For 8 crystals that contain beryllium, the table gives the density, Young's modulus and longitudinal speed of sound. These are calculated values, obtained with PET-OMat-S in UPET 0.3.1.

| crystal | density (g/cm³) | Young's modulus (GPa) | longitudinal speed of sound (km/s) |
|---|---|---|---|
| Mg2BeCd2Te5 (R3m) | 4.656 | 36.5 | 3.435 |
| BeCu2SnSe4 (Ama2) | 5.333 | 51.1 | 3.873 |
| MgBe4CdTe6 (P3) | 4.876 | 58.0 | 3.950 |
| Mg2BeCd2HgS6 (Pm) | 4.067 | 53.5 | 4.525 |
| BeGeAs2 (I-42d) | 4.729 | 118.0 | 5.286 |
| Mg3ZnBe2Cd2S8 (P2) | 3.161 | 69.4 | 5.577 |
| BeSe (zinc blende) | 4.206 | 128.8 | 5.875 |
| LiBeP (P4/nmm) | 1.998 | 108.8 | 7.742 |

There is a general tendency for a higher density to go with a lower longitudinal speed of sound. Do not expect it to hold for every pair. MgBe4CdTe6 runs against this trend. Its density is higher than that of Mg2BeCd2Te5 (4.876 g/cm³ against 4.656 g/cm³), yet its longitudinal speed of sound is higher (3.950 km/s against 3.435 km/s). Of all entries, BeCu2SnSe4 has the highest density (5.333 g/cm³) and LiBeP has the lowest density (1.998 g/cm³). Mg2BeCd2Te5 and BeGeAs2 are almost equal in density, at 4.656 g/cm³ and 4.729 g/cm³. In longitudinal speed of sound they are clearly apart, at 3.435 km/s and 5.286 km/s.